Table of maximum shift of a host atom, defect formation energy and outward shift of the neighbours: point defects in crystals that contain indium

We calculated the maximum shift of a host atom, defect formation energy and outward shift of the neighbours of 6 point defects in crystals that contain indium with PBEsol, using VASP. The results are collected in the table.

<table>
<tr><th>crystal</th><th>crystal structure</th><th>defect</th><th>max. shift of a host atom (Å)</th><th>defect formation energy (eV)</th><th>mean outward shift of neighbours (Å)</th></tr>
<tr><td>Ga5InAs6</td><td>P31m</td><td>Ga vacancy (site 2 of 2), cell of 35 atoms</td><td>0.33</td><td>2.9</td><td>-0.306</td></tr>
<tr><td>Al2Ga3InP6</td><td>P-4m2</td><td>P-on-Al antisite, cell of 24 atoms</td><td>0.04</td><td>2.8</td><td>-0.001</td></tr>
<tr><td>AlInHgTe4</td><td>I-4</td><td>Te-on-In antisite, cell of 35 atoms</td><td>0.30</td><td>2.2</td><td>0.204</td></tr>
<tr><td>In5SbAs4</td><td>R3m</td><td>In-on-As antisite (site 1 of 4), cell of 30 atoms</td><td>0.10</td><td>1.8</td><td>0.085</td></tr>
<tr><td>In3Au2Sn</td><td>R3m</td><td>Au-on-In antisite (site 1 of 3), cell of 24 atoms</td><td>0.10</td><td>0.3</td><td>0.041</td></tr>
<tr><td>Ga2InN3</td><td>P3m1</td><td>Ga-on-In antisite (site 1 of 2), cell of 36 atoms</td><td>0.18</td><td>-1.6</td><td>-0.158</td></tr>
</table>

No crystal in the table exceeds the outward shift of the neighbours of the Te-on-In antisite in AlInHgTe4, which is 0.204 Å, and none falls below that of the Ga vacancy in Ga5InAs6, which is -0.306 Å. The maximum shift of a host atom does not follow the outward shift of the neighbours in any clear way here. The 3 crystals that contain gallium have a mean outward shift of the neighbours of -0.155 Å. For the others, the mean is 0.110 Å. Defect energies are given for neutral defects, where atoms are taken from or given to the pure elements.